# A table of crystals that contain indium with their density and mean nearest-neighbour distance

The table lists 19 crystals that contain indium with their density and mean nearest-neighbour distance, calculated with MACE-MPA-0+D3(BJ) in MACE 0.3.16.

| crystal | structure | density (g/cm³) | mean nearest-neighbour distance (Å) |
|---|---|---|---|
| TaNbIn2O8 | P2 | 7.06 | 1.98 |
| YScInN3 | P-3m1 | 6.27 | 2.33 |
| YAlIn2O6 | R3 | 6.01 | 2.01 |
| AlInBiAs | Pmm2 | 5.92 | 2.60 |
| Ga2In2As3N | Pm | 5.75 | 2.29 |
| In2SeS | P2/m | 5.74 | 2.59 |
| InSb | zinc blende | 5.65 | 2.83 |
| InAs | zinc blende | 5.48 | 2.65 |
| In3AsP2 | Cc | 4.98 | 2.57 |
| In8P7N | P3m1 | 4.94 | 2.43 |
| Al2In3As5 | Cm | 4.93 | 2.53 |
| In2Si2O7 | C2/m | 4.91 | 1.73 |
| Li4GaIn3Se8 | R3m | 4.47 | 2.46 |
| GaIn3S4 | Cm | 4.34 | 2.47 |
| Al3InAs4 | P-43m | 4.28 | 2.48 |
| Al2Ga9InSe3S9 | P31m | 3.93 | 2.37 |
| Al2InP2N | P3m1 | 3.71 | 2.24 |
| Al2InP3 | P3m1 | 3.30 | 2.39 |
| Na2InH4ClO4 | P4/nmm | 2.71 | 1.42 |

Of all entries, InSb has the largest mean nearest-neighbour distance (2.83 Å) and Na2InH4ClO4 has the smallest (1.42 Å). The density does not follow the mean nearest-neighbour distance in any clear way here. Although the mean nearest-neighbour distance of YScInN3 (2.33 Å) is close to that of Al2Ga9InSe3S9 (2.37 Å), their densities differ clearly: 6.27 g/cm³ against 3.93 g/cm³.